Mean nearest-neighbour distance and density for a set of elemental crystals

The values in the table below are the mean nearest-neighbour distance and density of 10 elemental crystals, calculated with rev-vdW-DF2 using VASP 6.6.1.

```
crystal  structure  mean nearest-neighbour distance (Å)  density (g/cm³)
W              fcc                                2.836             18.9
Mo             bcc                                2.723             10.2
Cu        P6_3/mmc                                2.548              9.0
Nb             bcc                                2.859              8.6
As           Pm-3m                                2.734              6.1
Ge            Ia-3                                2.494              5.5
Se          P3_121                                2.459              5.2
Se            R-3m                                2.194              5.1
Cl            Cmce                                2.039              2.3
S           P3_121                                2.093              2.2
```

The density ranges from 2.2 g/cm³ for S up to 18.9 g/cm³ for W. The mean nearest-neighbour distance and the density broadly go together here, so that a larger mean nearest-neighbour distance usually comes with a higher density. Nb and Mo go against the trend. With a mean nearest-neighbour distance of 2.859 Å, Nb lies above Mo at 2.723 Å, while its density is lower, at 8.6 g/cm³ against 10.2 g/cm³. For W and Nb the mean nearest-neighbour distance is nearly the same, 2.836 Å against 2.859 Å, whereas the density differs markedly, 18.9 g/cm³ against 8.6 g/cm³.